**Calculated density and volume per atom of crystals that contain tin**

The 13 crystals that contain tin below are listed with their density and volume per atom, computed by r2SCAN in VASP. The mean atomic mass is fixed by the formula and does not depend on the calculations.

| crystal | structure | density (g/cm³) | mean atomic mass (u) | volume per atom (Å³) |
|---|---|---|---|---|
| Sn5C | P3m1 | 5.835 | 100.93 | 28.72 |
| Nb3Sn | Pm-3n | 8.846 | 99.36 | 18.65 |
| Nb3Sn | Fm-3m | 8.828 | 99.36 | 18.69 |
| Y2Sn | P6_3/mmc | 5.946 | 98.84 | 27.60 |
| CoSn | P6/mmm | 8.867 | 88.82 | 16.63 |
| Sn2O | CdI2 type | 7.128 | 84.47 | 19.68 |
| SnO | zinc blende | 5.609 | 67.35 | 19.94 |
| Sn2S3 | P-3m1 | 4.616 | 66.72 | 24.00 |
| SnP2 | P6/mmm | 5.010 | 60.22 | 19.96 |
| SnO2 | Pa-3 | 7.515 | 50.24 | 11.10 |
| SnO2 | R-3m | 6.412 | 50.24 | 13.01 |
| SnO2 | CdI2 type | 6.054 | 50.24 | 13.78 |
| SnF3 | Fm-3m | 3.541 | 43.93 | 20.60 |

A higher density mostly goes with a smaller volume per atom in these crystals. The trend does not hold for Sn5C relative to SnF3: density 5.835 g/cm³ against 3.541 g/cm³, volume per atom 28.72 Å³ against 20.60 Å³. The crystal with the higher density thus has the larger volume per atom. Although its volume per atom is larger, Sn5C is denser than SnF3. The reason is the mean atomic mass, which is 100.93 u for Sn5C and 43.93 u for SnF3. Within the table, the 5 crystals that contain oxygen show a mean volume per atom of 15.50 Å³, compared with 21.86 Å³ for those that do not. Pair with matching density but differing volume per atom: Y2Sn (5.946 g/cm³, 27.60 Å³) and SnO2 (CdI2 type) (6.054 g/cm³, 13.78 Å³).